Band gaps for crystals with the wurtzite structure

This table collects calculated band gaps for 9 crystals with the wurtzite structure, obtained with TPSS as implemented in VASP. Structural relaxation preceded the calculations and was done with PBE. No calculation is needed for the mean atomic mass, which is determined by the formula.

```
crystal  band gap (eV)  mean atomic mass (u)
LiI               4.70                 66.92
ZnS               2.28                 48.72
AlN               4.04                 20.49
ZnTe              1.31                 96.49
MgO               3.46                 20.15
WN                0.00                 98.92
InAs              0.00                 94.87
AlSb              1.10                 74.37
SnC               0.72                 65.36
```

On the whole, the mean atomic mass runs against the band gap, with a larger band gap usually accompanied by a lower mean atomic mass. One case against the tendency: LiI, with a larger band gap than ZnS (4.70 eV against 2.28 eV), has a mean atomic mass of 66.92 u, which is higher than the 48.72 u of ZnS.